Computed density of states near the Fermi level and Fermi velocity for crystals with the fcc structure

Listed below are the density of states near the Fermi level and Fermi velocity of 16 crystals with the fcc structure. All values are calculated, with PBEsol as the method and FLEUR as the program. The structures used here were relaxed beforehand with PBE.

```
crystal,DOS within 0.2 eV of the Fermi level (states/eV per atom),mean Fermi velocity (×10⁵ m/s)
Cd,0.38,14.649
Pd,2.27,2.774
Mo,1.30,5.376
Mg,0.47,11.446
Au,0.29,13.139
Ag,0.28,13.864
Zr,1.52,4.789
Cr,1.84,3.200
Ru,1.10,6.678
Li,0.50,7.961
Ti,1.73,3.388
Sc,1.96,2.606
Co,1.18,3.724
Cu,0.31,10.668
La,1.95,3.930
Ba,1.67,2.410
```

- Crystals with a higher density of states near the Fermi level tend to have a lower Fermi velocity, although the relation is not strict.
- This does not hold for La and Ba. The density of states near the Fermi level is 1.95 states/eV per atom for La and 1.67 states/eV per atom for Ba, while the Fermi velocity is 3.930 ×10⁵ m/s and 2.410 ×10⁵ m/s, so the Fermi velocity of La is higher.
- Another exception concerns Cd and Au. With a density of states near the Fermi level of 0.38 states/eV per atom, Cd exceeds Au (0.29 states/eV per atom) in this respect, but its Fermi velocity (14.649 ×10⁵ m/s) is higher than that of Au (13.139 ×10⁵ m/s).
- The density of states near the Fermi level ranges from 0.28 states/eV per atom for Ag to 2.27 states/eV per atom for Pd.